We ran PBEsol calculations in GPAW 26.7.0 for 19 point defects in crystals that contain germanium. The table shows the resulting distance to the site's neighbours, density of states near the Fermi level and change in volume per atom.

```
crystal      crystal structure                                                                defect  mean distance to neighbours (Å)  DOS within 0.4 eV of the Fermi level (states/eV per atom)  change in volume (%)
VGe3                     Pm-3n                                                              4.17% Si                            2.883                                                        0.6                −0.841
Ti2Ga2GeSn                P4mm                                            Cd-doped, cell of 24 atoms                            2.812                                                        0.6                −0.763
SrPd2Ge2                I4/mmm                                             K-doped, cell of 25 atoms                            3.421                                                        0.5                 0.161
Cu3Ge                    P-6m2                                                              8.33% Fe                            2.608                                                        0.5                 0.306
Ge5Sn                     Imm2                       20% As, +1.6% biaxial strain in the (100) plane                            2.608                                                        0.4                 0.374
HfTiSi2Ge2                F222                                                              16.7% Sc                            2.823                                                        0.4                 1.027
SiGeSn2                   Pmm2                                                                25% As                            2.605                                                        0.3                −3.304
BaGe5                     Imma                                                              3.33% As                            2.659                                                        0.3                 0.315
Si2GeC                    P3m1                                                                 25% P                            2.258                                                        0.3                −1.595
Pt2Ir2Si3Ge                 Pm                                                              8.33% As                            2.621                                                        0.2                 0.696
Si4GeC                    P3m1                                             P-doped, cell of 24 atoms                            2.041                                                        0.2                −0.665
GeSn                      Pmma                                                              6.25% In                            2.686                                                        0.2                −0.229
Si5Ge3C2                   R3m                                             B-doped, cell of 30 atoms                            2.118                                                        0.1                 0.956
Si7Ge                       R3  Al-doped, −1.5% biaxial strain in the (0001) plane, cell of 32 atoms                            2.469                                                        0.1                −0.126
Ge3C                     P-4m2                                            Al-doped, cell of 32 atoms                            2.378                                                        0.1                 4.556
Si5Ge2C3                    Cm                                                                20% Ga                            2.027                                                        0.1                 1.108
Si3GeC2                   Pmm2                                            In-doped, cell of 24 atoms                            2.321                                                        0.1                 3.089
Ge                     diamond                                            In-doped, cell of 32 atoms                            2.570                                                        0.1                 1.248
SnGeSiC                   P3m1                         25% B, −3% biaxial strain in the (0001) plane                            1.968                                                        0.1                 1.294
```

Across the table, the distance to the site's neighbours ranges from 1.968 Å for SnGeSiC with 25% B to 3.421 Å for K-doped SrPd2Ge2. A larger distance to the site's neighbours tends to go with a higher density of states near the Fermi level. Not all crystals follow this. Al-doped Si7Ge has a larger distance to the site's neighbours than P-doped Si4GeC, 2.469 Å against 2.041 Å. Its density of states near the Fermi level, 0.1 states/eV per atom, is still lower than the 0.2 states/eV per atom of P-doped Si4GeC. Cu3Ge with 8.33% Fe and In-doped Ge match closely in distance to the site's neighbours, at 2.608 Å and 2.570 Å. In density of states near the Fermi level they differ clearly, at 0.5 states/eV per atom and 0.1 states/eV per atom. The 7 crystals that contain carbon have a mean distance to the site's neighbours of 2.159 Å. For the others, the mean is 2.730 Å.